For 13 point defects in crystals that contain nitrogen, the maximum atomic spin moment and outward shift of the neighbours were calculated with PBE using the unnamed plane-wave code, and the results are given below.

```
crystal	crystal structure	defect	max. spin moment of an atom (μB)	mean outward shift of neighbours (Å)
Si3N4	I-43d	N vacancy, cell of 27 atoms	0.045	-0.053
ZnAl6SiN8	Pm	Zn-on-N antisite (site 5 of 6), cell of 32 atoms	0.068	0.330
CrMoCN	Pmm2	Mo-on-Cr antisite, cell of 32 atoms	0.140	0.038
Zr3N4	Fd-3m	Zr vacancy (6-fold site), cell of 27 atoms	0.272	0.226
Li3N	P6/mmm	Li vacancy (2-fold site), +1% biaxial strain in the (0001) plane, cell of 31 atoms	0.312	0.056
VMoN2	P6_3/mmc	V vacancy, cell of 31 atoms	0.404	0.074
AlGa5N6	Cm	Ga vacancy (site 4 of 5), cell of 23 atoms	0.517	0.195
InN	wurtzite	In vacancy, cell of 35 atoms	0.556	0.248
YGa2N3	P3m1	Ga vacancy (site 1 of 2), cell of 23 atoms	0.585	0.292
AlGaInN3	Cm	Al vacancy (site 1 of 2), cell of 23 atoms	0.605	0.296
Ge2SiN4	Pm	Ge vacancy (site 1 of 4), cell of 41 atoms	0.642	0.021
Fe8CN	Fm-3m	N vacancy, cell of 39 atoms	3.011	-0.074
MnFe7N2	P4/mmm	Mn vacancy, cell of 39 atoms	3.618	-0.009
```

In this table, outward shift of the neighbours and maximum atomic spin moment show no clear relation. Of all entries, the Zn-on-N antisite in ZnAl6SiN8 has the largest outward shift of the neighbours, 0.330 Å, and the N vacancy in Fe8CN the smallest, −0.074 Å. For the 3 crystals that contain aluminium, the mean outward shift of the neighbours comes to 0.274 Å. The remaining crystals average 0.082 Å.